The following table holds the volume per atom and Young's modulus of 14 crystals that contain indium. All values come from calculations with PET-MAD-S 1.6 in UPET.

\begin{tabular}{lrr}
\hline
crystal & volume per atom (Å³) & Young's modulus (GPa) \\
\hline
In4As3P (Pmm2) & 27.71 & 66 \\
Al7Ga2InSb6As4 (Pm) & 27.21 & 78 \\
Sc2Al3InN6 (Amm2) & 10.11 & 380 \\
GaInS3 (R-3) & 20.15 & 75 \\
AlIn5SbAs3PN (P1) & 25.38 & 78 \\
Al2In2Sb2AsP (Pm) & 28.00 & 69 \\
AlGa2In3Sb4P2 (C2) & 28.71 & 71 \\
Sc4InN5 (I4/m) & 11.58 & 337 \\
AlGaInN3 (Pmm2) & 12.28 & 245 \\
GaIn2SbAs2 (P3m1) & 28.63 & 65 \\
Ga4In6SbAs3P6 (Pm) & 25.16 & 83 \\
InAu3Bi4 (P-3m1) & 27.12 & 43 \\
Ga2InSb3As2P4 (P1) & 24.76 & 63 \\
Ga2In4As4PN (C222) & 23.60 & 88 \\
\hline
\end{tabular}

- Crystals with a higher Young's modulus mostly have a smaller volume per atom.
- A comparison of AlGa2In3Sb4P2 and InAu3Bi4 runs against this tendency. AlGa2In3Sb4P2 has the higher Young's modulus of the two (71 GPa against 43 GPa), while its volume per atom (28.71 Å³) is larger than that of InAu3Bi4 (27.12 Å³).
- For the 5 crystals that contain nitrogen, the mean Young's modulus is 226 GPa, compared with 68 GPa for the rest.
- Among the crystals, Sc2Al3InN6 reaches the highest Young's modulus with 380 GPa, while InAu3Bi4 shows the lowest Young's modulus with 43 GPa.